**Crystals that contain tellurium and their mean nearest-neighbour distances**

We ran MACE-MPA-0 calculations in MACE 0.3.16 for 16 crystals that contain tellurium. The table shows the resulting mean nearest-neighbour distances. The mean atomic mass is not a calculated result. It follows from the formula.

\begin{tabular}{lrrr}
\hline
crystal & structure & mean atomic mass (u) & mean nearest-neighbour distance (Å) \\
\hline
Gd2TeO2 & I4/mmm & 94.8 & 2.514 \\
MoTe3O12 & P4/m & 41.9 & 1.923 \\
InPb4Te5 & I4/mmm & 158.2 & 3.225 \\
Y2AsTe & R-3m & 95.1 & 2.941 \\
Mg2ZnTe2S & P3m1 & 66.9 & 2.623 \\
Cr3Te & Fm-3m & 70.9 & 2.601 \\
HfTiTe4 & P-4m2 & 122.8 & 2.875 \\
Cd4Te2SeS & C2/m & 102.0 & 2.873 \\
SnPb2Te2Se & P-3m1 & 144.5 & 3.171 \\
Zr2Te3 & R-3 & 113.0 & 2.914 \\
GaTlTeSe & Ima2 & 120.2 & 2.752 \\
NaAlTeS & Pmm2 & 52.4 & 2.514 \\
IrSbTe & Pca2\_1 & 147.2 & 2.676 \\
TbTe & rock salt & 143.3 & 3.089 \\
GeBi2Te2S2 & I-4m2 & 115.7 & 2.873 \\
Zn8TeS7 & P3m1 & 54.7 & 2.368 \\
\hline
\end{tabular}

InPb4Te5 has the largest mean nearest-neighbour distance in the table, with 3.225 Å. MoTe3O12 has the smallest mean nearest-neighbour distance, with 1.923 Å. Crystals with a higher mean atomic mass tend to have a larger mean nearest-neighbour distance as well. Not all crystals follow it. IrSbTe has a higher mean atomic mass than Y2AsTe, 147.2 u versus 95.1 u. Its mean nearest-neighbour distance, however, is smaller: 2.676 Å versus 2.941 Å.